The table lists the density of states near the Fermi level and maximum atomic spin moment of 8 point defects in crystals that contain manganese, calculated with PBEsol in VASP.

```json
[
  {"crystal": "MnCo6Pt", "crystal structure": "P4/mmm", "defect": "8.33% Zn", "DOS within 0.4 eV of the Fermi level (states/eV per atom)": 1.342, "max. spin moment of an atom (μB)": 2.6},
  {"crystal": "MnFeCo3Ni3", "crystal structure": "P4mm", "defect": "8.33% Pd", "DOS within 0.4 eV of the Fermi level (states/eV per atom)": 1.241, "max. spin moment of an atom (μB)": 2.7},
  {"crystal": "MnFeCoNi5", "crystal structure": "P4/mmm", "defect": "Co-on-Ni antisite (next to 4 Mn and 8 Ni), cell of 32 atoms", "DOS within 0.4 eV of the Fermi level (states/eV per atom)": 0.962, "max. spin moment of an atom (μB)": 3.1},
  {"crystal": "Mn3Ni2Si", "crystal structure": "Fd-3m", "defect": "Si-on-Ni antisite, cell of 24 atoms", "DOS within 0.4 eV of the Fermi level (states/eV per atom)": 0.800, "max. spin moment of an atom (μB)": 3.3},
  {"crystal": "MnAlIn", "crystal structure": "Fmmm", "defect": "12.5% Ge", "DOS within 0.4 eV of the Fermi level (states/eV per atom)": 0.629, "max. spin moment of an atom (μB)": 1.7},
  {"crystal": "MnO2", "crystal structure": "P4_2/mnm", "defect": "Mn vacancy, cell of 23 atoms", "DOS within 0.4 eV of the Fermi level (states/eV per atom)": 0.480, "max. spin moment of an atom (μB)": 2.2},
  {"crystal": "MnAl2FeRh4", "crystal structure": "P4/mmm", "defect": "Rh vacancy, cell of 31 atoms", "DOS within 0.4 eV of the Fermi level (states/eV per atom)": 0.471, "max. spin moment of an atom (μB)": 3.6},
  {"crystal": "MnGa4", "crystal structure": "Im-3m", "defect": "Ga-on-Mn antisite, cell of 30 atoms", "DOS within 0.4 eV of the Fermi level (states/eV per atom)": 0.424, "max. spin moment of an atom (μB)": 1.0}
]
```

The density of states near the Fermi level ranges from 0.424 states/eV per atom for the Ga-on-Mn antisite in MnGa4 to 1.342 states/eV per atom for MnCo6Pt with 8.33% Zn. In this table, maximum atomic spin moment and density of states near the Fermi level show no clear relation. Those that contain cobalt, 3 in all, average 1.182 states/eV per atom in density of states near the Fermi level. The remaining crystals average 0.561 states/eV per atom.